**Films with (100) faces: calculated ionisation energy, electron affinity and minimum direct gap**

For each of 6 films with (100) faces, we calculated the ionisation energy, electron affinity and minimum direct gap with MS2, using VASP. The crystal structures used here had been relaxed beforehand with PBEsol.

<table>
<tr><th>crystal</th><th>crystal structure</th><th>film</th><th>ionisation energy (eV)</th><th>electron affinity (eV)</th><th>minimum direct gap (eV)</th></tr>
<tr><td>K2HgO2(100)</td><td>I4/mmm</td><td>7.8 Å</td><td>2.9</td><td>1.3</td><td>1.6</td></tr>
<tr><td>KLiZnS2(100)</td><td>I-4m2</td><td>3.9 Å</td><td>4.9</td><td>1.9</td><td>3.0</td></tr>
<tr><td>HfO2(100)</td><td>P4_2/nmc</td><td>3.6 Å</td><td>6.3</td><td>2.1</td><td>4.2</td></tr>
<tr><td>AlGa4AsP4(100)</td><td>Imm2</td><td>7.8 Å</td><td>5.5</td><td>4.2</td><td>1.9</td></tr>
<tr><td>Bi2Se3(100)</td><td>Pnma</td><td>11.7 Å</td><td>5.4</td><td>4.3</td><td>1.2</td></tr>
<tr><td>TaNO(100)</td><td>C2/m</td><td>6.2 Å</td><td>7.5</td><td>4.9</td><td>2.6</td></tr>
</table>

K2HgO2(100) and TaNO(100) mark the lower and upper limits of the ionisation energy, with 2.9 eV and 7.5 eV respectively. Where the ionisation energy is higher, the electron affinity is usually larger too. HfO2(100) goes against the trend when set beside Bi2Se3(100). Its ionisation energy is higher, 6.3 eV against 5.4 eV, while its electron affinity is smaller, 2.1 eV against 4.3 eV.